A survey of elastic constant C44, elastic constant C13 and transverse speed of sound in crystals that contain sulfur

Here we compare 12 crystals that contain sulfur in terms of their elastic constant C44, elastic constant C13 and transverse speed of sound. The values were computed with SevenNet-0, using SevenNet. Only the mean atomic mass is not a calculated quantity here. It is determined by the chemical formula.

```
crystal     structure  C44 (GPa)  C13 (GPa)  mean atomic mass (u)  transverse speed of sound (km/s)
Zn3TeS2          P3m1       17.9      41.46                    65                               2.1
Zn2Be2SeS3       P3m1       30.0      40.12                    40                               3.0
In4CdSb4S         R3m       10.8      27.34                   109                               1.5
Cd2TeS           P3m1        9.3      29.22                    96                               1.4
Ni2SeS           P3m1        8.4      66.02                    57                               1.3
Mg3Se2S          P3m1       14.2      30.41                    44                               2.5
Al2TeS2        I4_1md       16.3      10.01                    49                               2.2
Mg6TeSeS4        P3m1       13.9      30.77                    40                               2.5
CdS          wurtzite       11.6      38.11                    72                               1.7
Pb3SeS2         P-3m1       34.0      38.19                   127                               1.7
K2ZnS2O6         R-3m       14.7      22.76                    28                               2.7
LiGaS2          I-42d       30.0      33.27                    35                               2.7
```

- As a rule, crystals with a higher transverse speed of sound tend to have a lower mean atomic mass, though the tendency is not strict.
- The tendency breaks down for Pb3SeS2 and Ni2SeS: Pb3SeS2 has the higher transverse speed of sound of the two (1.7 km/s against 1.3 km/s), yet its mean atomic mass (127 u) is higher than that of Ni2SeS (57 u).
- A useful split is between the 3 crystals that contain cadmium and the others. The mean transverse speed of sound is 1.5 km/s for the former and 2.3 km/s for the latter.
- Of the crystals in the table, Zn2Be2SeS3 has the highest transverse speed of sound, at 3.0 km/s, and Ni2SeS the lowest, at 1.3 km/s.